For 8 crystals of space group P3m1 that contain selenium, the band gaps come from calculations with PBE0@PBE in GPAW. The table collects them. Before these calculations, the structures had been relaxed with PBE+D3(BJ). The mean atomic mass column is not computed. It is fixed by the chemical formula.

| crystal | mean atomic mass (u) | band gap (eV) |
|---|---|---|
| W4Te3Se5 | 126 | 1.61 |
| W2TeSe3 | 122 | 1.79 |
| ZrHf3Se4S4 | 89 | 1.99 |
| Ga2TeSe | 87 | 1.35 |
| Mo4Se7S | 81 | 1.67 |
| Ga4TeSe3 | 80 | 1.86 |
| Sn3SeS5 | 66 | 2.18 |
| AlInSeS | 63 | 2.60 |

In general, a higher mean atomic mass goes with a smaller band gap. An exception to the trend: W2TeSe3 has a higher mean atomic mass than Ga2TeSe (122 u against 87 u), but a larger band gap (1.79 eV against 1.35 eV).

ZrHf3Se4S4 and Mo4Se7S also break the trend. ZrHf3Se4S4 has the higher mean atomic mass (89 u against 81 u), but its band gap is larger (1.99 eV against 1.67 eV). The mean band gap is 2.11 eV for the 4 crystals that contain sulfur, and 1.65 eV for the others. The largest band gap belongs to AlInSeS, at 2.60 eV. The smallest belongs to Ga2TeSe, at 1.35 eV.